### Elastic constant C44, elastic constant C12 and elastic constant C11 in a set of crystals of two elements

The following table covers 12 crystals of two elements. Their elastic constant C44, elastic constant C12 and elastic constant C11 are not measured values but results of MACE-MPA-0 calculations that I carried out with MACE 0.3.16. The mean atomic mass follows directly from the formula and does not depend on the calculations.

| crystal | C44 (GPa) | C12 (GPa) | C11 (GPa) | mean atomic mass (u) |
|---|---|---|---|---|
| NbC (rock salt) | 140.6 | 170.17 | 664 | 52.46 |
| TaAl (P4/mmm) | 100.7 | 126.08 | 359 | 103.97 |
| CrN (rock salt) | 10.4 | 58.11 | 320 | 33.00 |
| Al2Fe (I4/mmm) | 149.1 | 114.78 | 219 | 36.60 |
| MoSn2 (P6_422) | 48.3 | 43.66 | 141 | 111.12 |
| Ti3Ta (Fm-3m) | 33.7 | 116.54 | 109 | 81.14 |
| AlSb (wurtzite) | 22.5 | 39.18 | 86 | 74.37 |
| LiAg (CsCl type) | 31.9 | 36.44 | 46 | 57.41 |
| GePb (zinc blende) | 14.5 | 25.04 | 39 | 139.91 |
| GePb9 (R3m) | 4.3 | 24.79 | 37 | 193.74 |
| Li3Hg (Cu3Au type) | 22.6 | 23.35 | 35 | 55.35 |
| LiI (rock salt) | 15.5 | 13.78 | 31 | 66.92 |

The table shows a general trend of higher elastic constants C44 in crystals with higher elastic constants C12. The tendency does not hold for CrN and Li3Hg. The elastic constant C12 is 58.11 GPa for CrN and 23.35 GPa for Li3Hg, so it is higher for CrN, whereas the elastic constant C44 of CrN (10.4 GPa) is lower than that of Li3Hg (22.6 GPa). The mean elastic constant C44 is 90.8 GPa for the 3 crystals that contain aluminium and 35.8 GPa for the others.